Values of volume per atom and maximum atomic spin moment for 14 crystals that contain nickel are given below. They were calculated with VASP 6.6.1 at the r2SCAN level. Mean atomic masses are given from the formula and are not calculation results.

```
crystal                    mean atomic mass (u)  volume per atom (Å³)  max. spin moment of an atom (μB)
Ti3Al2Ni2Cu3 (Amm2)                          51                13.452                               0.6
ScNiO3 (R-3c)                                30                 9.672                               0.9
NiWO4 (P2/c)                                 51                10.647                               1.7
TlNiF3 (cubic perovskite)                    64                13.533                               1.7
Mg2ZnNiF8 (P-1)                              27                11.023                               1.8
In3Co3Ni2Pd4 (P3m1)                          89                14.769                               2.1
Fe3NiN (Pm-3m)                               48                10.743                               2.7
Fe2Co2Ni (R3m)                               58                11.182                               2.8
FeCo3Ni (R3m)                                58                10.977                               2.8
FeCoNi2 (P-3m1)                              58                10.888                               2.9
Fe3Co4Ni2Sn3 (P-3m1)                         73                13.316                               3.2
MnNi3 (Cu3Au type)                           58                11.197                               3.6
MnFeNi3Pd3 (P4mm)                            76                12.891                               3.9
MnNi2Hg (Heusler)                            93                13.832                               4.0
```

For In3Co3Ni2Pd4 the volume per atom is 14.769 Å³, the largest value here. For ScNiO3 it is 9.672 Å³, the smallest value. In most cases, the crystal with the larger volume per atom also has the higher mean atomic mass.

Compare Mg2ZnNiF8 with NiWO4. The volume per atom is 11.023 Å³ for Mg2ZnNiF8 and 10.647 Å³ for NiWO4. The mean atomic mass is 27 u for Mg2ZnNiF8 and 51 u for NiWO4, so Mg2ZnNiF8 has the lower mean atomic mass despite its larger volume per atom. Ti3Al2Ni2Cu3 is another exception. It has the larger volume per atom (13.452 Å³ against 11.182 Å³ for Fe2Co2Ni), but its mean atomic mass is lower: 51 u against 58 u. Compare Mg2ZnNiF8 (volume per atom 11.023 Å³, mean atomic mass 27 u) with Fe2Co2Ni (volume per atom 11.182 Å³, mean atomic mass 58 u). The volumes per atom are close, the mean atomic masses clearly differ.